Below are calculated values of lattice parameter a and longitudinal speed of sound for 11 crystals of the Cu3Au type. The calculations used PET-OMAD-S in UPET.

<table>
<tr><th>crystal</th><th>a (Å)</th><th>longitudinal speed of sound (km/s)</th></tr>
<tr><td>Ni3Si</td><td>3.462</td><td>6.854</td></tr>
<tr><td>PdRu3</td><td>3.789</td><td>6.416</td></tr>
<tr><td>AgRh3</td><td>3.842</td><td>5.452</td></tr>
<tr><td>ZrPd3</td><td>3.968</td><td>5.163</td></tr>
<tr><td>Mg3Sn</td><td>4.433</td><td>4.846</td></tr>
<tr><td>LuAl3</td><td>4.155</td><td>4.804</td></tr>
<tr><td>Al3In</td><td>4.208</td><td>4.479</td></tr>
<tr><td>LuPd3</td><td>4.023</td><td>4.452</td></tr>
<tr><td>Pt3Ir</td><td>3.894</td><td>4.426</td></tr>
<tr><td>Mg3Sb</td><td>4.476</td><td>4.042</td></tr>
<tr><td>CaAg3</td><td>4.283</td><td>3.141</td></tr>
</table>

- A higher longitudinal speed of sound usually goes with a smaller lattice parameter a here. This is a tendency, not a strict rule.
- Mg3Sn has a higher longitudinal speed of sound than Pt3Ir, at 4.846 km/s against 4.426 km/s. Yet its lattice parameter a is larger, at 4.433 Å against 3.894 Å.
- The highest longitudinal speed of sound here is 6.854 km/s, for Ni3Si. The lowest is 3.141 km/s, for CaAg3.